Calculated surface energy, density of states near the Fermi level and work function of films that contain zirconium

Every value in the table below is a calculated one: GPAW 26.7.0 was used with PBEsol to obtain the surface energy, density of states near the Fermi level and work function of 6 films that contain zirconium.

| crystal | crystal structure | film | surface energy (J/m²) | DOS within 0.2 eV of the Fermi level (states/eV per atom) | work function (eV) |
|---|---|---|---|---|---|
| Zr2HfN3(001) | Immm | 9.6 Å | 2.8 | 0.366 | 2.81 |
| ZrTiC2(010) | Pmmn | 9.6 Å | 2.5 | 0.208 | 3.85 |
| ZrNbP(001) | Pnma | 12.4 Å | 2.3 | 0.541 | 4.02 |
| ZrTaN2(10-10) | P-3m1 | 10.4 Å | 1.9 | 0.470 | 4.06 |
| ZrTiN2(010) | Pmmn | 8.8 Å | 1.5 | 0.423 | 2.48 |
| ZrCd2(110) | I4/mmm | 6.6 Å | 1.4 | 0.965 | 3.99 |

A higher surface energy and a lower density of states near the Fermi level tend to go together in these crystals, even if not every crystal fits the pattern. Not every pair follows this pattern. Compare ZrNbP(001) and ZrTiN2(010): ZrNbP(001) has the higher surface energy, 2.3 J/m² to 1.5 J/m², and still its density of states near the Fermi level, 0.541 states/eV per atom, is higher than the 0.423 states/eV per atom of ZrTiN2(010). At one end of the range is Zr2HfN3(001), whose surface energy is highest in the table at 2.8 J/m², and at the other end is ZrCd2(110), whose surface energy is lowest, at 1.4 J/m².